## Computed distance to the site's neighbours and change in volume per atom of selected point defects in crystals that contain copper

The distance to the site's neighbours and change in volume per atom given here for 6 point defects in crystals that contain copper are calculated values (SCAN, GPAW 26.7.0).

| crystal | crystal structure | defect | mean distance to neighbours (Å) | change in volume (%) |
|---|---|---|---|---|
| Al7Cu2Ru5 | P4/mmm | 14.3% Ge | 2.7357 | 0.627 |
| Cu3AsSe4 | I-42m | 16.7% Zn | 2.4573 | 2.454 |
| Ga2Cu | P4/mmm | 25% Si | 2.6228 | −1.091 |
| Al5Cu3 | Pmm2 | 20% Ga | 2.7177 | 0.656 |
| Co2NiCu3 | P-3m1 | 25% Pd | 2.5912 | 3.934 |
| Cu3AgI4 | P-43m | 25% Te | 2.5078 | −2.541 |

Co2NiCu3 with 25% Pd has the largest change in volume per atom of all entries, 3.934 %, while Cu3AgI4 with 25% Te has the smallest change in volume per atom, −2.541 %. In this set of crystals, the distance to the site's neighbours does not follow the change in volume per atom in any clear way.